Here is a table of 8 crystals of space group Imma that contain oxygen with their lattice parameter a and minimum direct gap, all calculated with PBEsol in Quantum ESPRESSO 7.5.

| crystal | a (Å) | minimum direct gap (eV) |
|---|---|---|
| ScAlO3 | 5.122 | 3.524 |
| YAlO3 | 5.195 | 4.365 |
| LaAlO3 | 5.345 | 3.787 |
| YScO3 | 5.572 | 3.582 |
| BaSnO3 | 5.838 | 0.839 |
| BaPbO3 | 6.025 | 0.259 |
| BaZrGe2O7 | 6.835 | 2.232 |
| WMoO6 | 7.491 | 0.188 |

WMoO6 has the largest lattice parameter a, at 7.491 Å, while ScAlO3 has the smallest, at 5.122 Å. Crystals with a larger minimum direct gap tend to have a smaller lattice parameter a, though this is a tendency rather than a strict rule. The trend does not hold everywhere. LaAlO3 has a larger minimum direct gap than ScAlO3 (3.787 eV vs. 3.524 eV), and still its lattice parameter a (5.345 Å) is larger than that of ScAlO3 (5.122 Å). The series ScAlO3 5.122 Å, YAlO3 5.195 Å, LaAlO3 5.345 Å changes one element down a group, and the lattice parameter a increases each time.